Results for crystals that contain titanium: mean nearest-neighbour distance, bulk modulus and shear modulus

The table lists mean nearest-neighbour distance, bulk modulus and shear modulus for 13 crystals that contain titanium, calculated with PET-OMAD-S in UPET.

| crystal | structure | mean nearest-neighbour distance (Å) | bulk modulus (GPa) | shear modulus (GPa) |
|---|---|---|---|---|
| TiRuW2O8 | Pm | 1.929 | 233.0 | 101.2 |
| Ba2HfTiO6 | Amm2 | 2.119 | 138.0 | 89.5 |
| HfTiN2 | C2/m | 2.154 | 264.2 | 150.3 |
| TiPtSi2 | P2_1/m | 2.455 | 150.0 | 70.5 |
| Ti3VSi8 | Pmm2 | 2.474 | 139.2 | 95.8 |
| TiPtSiGe | Pm | 2.526 | 145.7 | 50.4 |
| Hf3TiAlSi3 | Pm | 2.555 | 135.3 | 81.9 |
| MgTiSe3 | R-3 | 2.559 | 62.0 | 25.6 |
| Ti2Ru3Mo | P4/mmm | 2.616 | 235.9 | 101.2 |
| Ti2Nb2PdSi3 | Pmmm | 2.629 | 163.8 | 61.0 |
| TiAl | P4/mmm | 2.797 | 107.5 | 61.8 |
| Ti2TaBi | P4/mmm | 2.858 | 113.2 | 39.6 |
| Ti2CdPb | I4/mmm | 2.895 | 95.5 | 38.6 |

The largest mean nearest-neighbour distance in the table belongs to Ti2CdPb (2.895 Å), the smallest to TiRuW2O8 (1.929 Å). Where the shear modulus is higher, the mean nearest-neighbour distance is usually smaller. Compared with TiPtSi2, Ti2Ru3Mo has a higher shear modulus (101.2 GPa against 70.5 GPa) but a larger mean nearest-neighbour distance (2.616 Å against 2.455 Å), contrary to the tendency.